Computed ionisation energy, electron affinity and minimum direct gap for films that contain lanthanum

We calculate the ionisation energy, electron affinity and minimum direct gap of 14 films that contain lanthanum with PBEsol, using SIESTA, and collect the values in the table below.

```
crystal,crystal structure,film,ionisation energy (eV),electron affinity (eV),minimum direct gap (eV)
LaNiBi(110),half-Heusler,4.7 Å,3.15,2.312,0.879
LaYO3(11-20),P-3m1,5.7 Å,3.66,0.869,2.962
La2LuYO6(11-20),P3m1,5.6 Å,3.67,0.733,3.083
La2O3(11-20),P-3m1,9.8 Å,3.70,0.496,3.263
Ba2LaNbO6(010),C2/m,6.1 Å,4.34,1.565,2.876
BaLaYHfO6(001),–,"9 Å, Y at the surface",4.60,1.001,3.594
BaLaHfBiO6(001),–,"9 Å, Bi at the surface",5.00,2.398,2.761
LaScO3(001),Pnma,8.5 Å,5.61,2.076,3.581
BaLaScHfO6(001),–,"9 Å, Sc at the surface",5.62,1.983,3.716
KLaHf2O6(100),I-42m,8.5 Å,5.74,2.135,3.714
LaTaO4(010),C2/c,5.7 Å,6.54,2.492,4.050
LaNbSi2O8(100),I-4m2,3.4 Å,6.61,5.383,1.225
LaNbO4(001),I4_1/a,5.9 Å,6.62,2.607,4.014
LaCl3(0001),P6_3/m,8.8 Å,6.83,2.991,3.860
```

Of all entries, LaCl3(0001) reaches the highest ionisation energy (6.83 eV), while LaNiBi(110) shows the lowest (3.15 eV). In general, the ionisation energy rises with the electron affinity, although not in every case. The tendency does not hold between LaNiBi(110) and BaLaYHfO6(001): the electron affinity is 2.312 eV for LaNiBi(110) and 1.001 eV for BaLaYHfO6(001), but the ionisation energy is 3.15 eV for LaNiBi(110) and 4.60 eV for BaLaYHfO6(001), so LaNiBi(110) has the lower ionisation energy. For the 3 crystals that contain yttrium, the mean ionisation energy comes to 3.98 eV. The remaining crystals average 5.43 eV.